This table contains 10 crystals of space group Pnma that contain oxygen and their effective electron mass and minimum direct gap, each calculated with PBEsol in VASP.

```
crystal  electron mass (mₑ)  minimum direct gap (eV)
InPO4                 0.395                      3.0
BaGaBO4               0.426                      3.8
K2ZrO3                0.524                      3.8
K2PO3F                0.525                      4.6
SrHfO3                0.593                      4.2
Li3PO4                0.624                      5.8
PbCO3                 0.640                      3.3
SrZrO3                0.668                      3.8
MnO2                  1.585                      0.6
LaYO3                 2.017                      4.5
```

In these data, the minimum direct gap gives no clear indication of the effective electron mass. Of the crystals listed, LaYO3 has the largest effective electron mass (2.017 mₑ) and InPO4 the smallest effective electron mass (0.395 mₑ).